Grüneisen parameter, linear thermal expansion coefficient at 300 K and volume per atom across crystals of space group P3m1

Here are 12 crystals of space group P3m1, each with its Grüneisen parameter, linear thermal expansion coefficient at 300 K and volume per atom as calculated with PBEsol in VASP.

\begin{tabular}{lrrr}
\hline
crystal & Grüneisen parameter at 300 K & linear thermal expansion at 300 K (×10⁻⁶/K) & volume per atom (Å³) \\
\hline
ScAlGaN3 & 1.96 & 9.1 & 9.653 \\
CsRbPdC2 & 1.18 & 20.3 & 27.190 \\
SrAlSiH & 1.15 & 13.0 & 18.423 \\
BaAlSiH & 1.14 & 11.4 & 20.500 \\
GaInN2 & 0.83 & 4.2 & 13.395 \\
AlGa2N3 & 0.81 & 3.5 & 11.063 \\
MgZn2TeSe2 & 0.67 & 6.4 & 25.581 \\
ZnCd2Te2Se & 0.65 & 6.4 & 30.072 \\
Al2BAs3 & 0.62 & 4.5 & 19.825 \\
MgZn2O3 & 0.60 & 4.0 & 11.863 \\
MoSi3C4 & 0.58 & 2.0 & 10.946 \\
MgCd2S3 & 0.40 & 3.5 & 24.033 \\
\hline
\end{tabular}

There is a clear tendency here. Where the linear thermal expansion coefficient at 300 K is larger, the Grüneisen parameter is usually larger too. Al2BAs3 and AlGa2N3 run the other way. The linear thermal expansion coefficient at 300 K of Al2BAs3, at 4.5 ×10⁻⁶/K, is larger than the 3.5 ×10⁻⁶/K of AlGa2N3, yet the Grüneisen parameter of Al2BAs3 is smaller, at 0.62 against 0.81. Another exception is ZnCd2Te2Se compared with GaInN2. Its linear thermal expansion coefficient at 300 K is larger, 6.4 ×10⁻⁶/K against 4.2 ×10⁻⁶/K. Its Grüneisen parameter, at 0.65, is nonetheless smaller than that of GaInN2, at 0.83. Crystals that contain aluminium (5 of them) average 1.14 in Grüneisen parameter, against 0.70 for the remainder. The largest Grüneisen parameter belongs to ScAlGaN3 (1.96), the smallest Grüneisen parameter to MgCd2S3 (0.40).